The table lists the density and mean nearest-neighbour distance of 7 crystals of two elements, calculated with PBE in CP2K 2026.2. Mean atomic masses are taken from the chemical formulas, not from the calculations.

```
crystal  structure  density (g/cm³)  mean nearest-neighbour distance (Å)  mean atomic mass (u)
W4N3        I4/mmm            16.59                               2.1223                 111.1
Hg2O         Pn-3m             9.31                               2.2946                 139.1
AlAg        P4/mmm             6.53                               2.8845                  67.4
MgIn        P4/mmm             4.75                               3.2219                  69.6
VAl         P4/mmm             4.55                               2.6572                  39.0
NbN      NiAs type             8.18                               2.2226                  53.5
Al5Cu         P2/m             3.52                               2.7309                  33.1
```

In general, a higher density goes with a smaller mean nearest-neighbour distance in this table. Compare AlAg and VAl: the density is 6.53 g/cm³ for AlAg and 4.55 g/cm³ for VAl, so AlAg has the higher density. Its mean nearest-neighbour distance is nevertheless larger, at 2.8845 Å against 2.6572 Å. Likewise, MgIn has a higher density than Al5Cu (4.75 g/cm³ and 3.52 g/cm³), while its mean nearest-neighbour distance of 3.2219 Å is larger than the 2.7309 Å found for Al5Cu. The largest and smallest values of mean nearest-neighbour distance are found for MgIn (3.2219 Å) and W4N3 (2.1223 Å) respectively.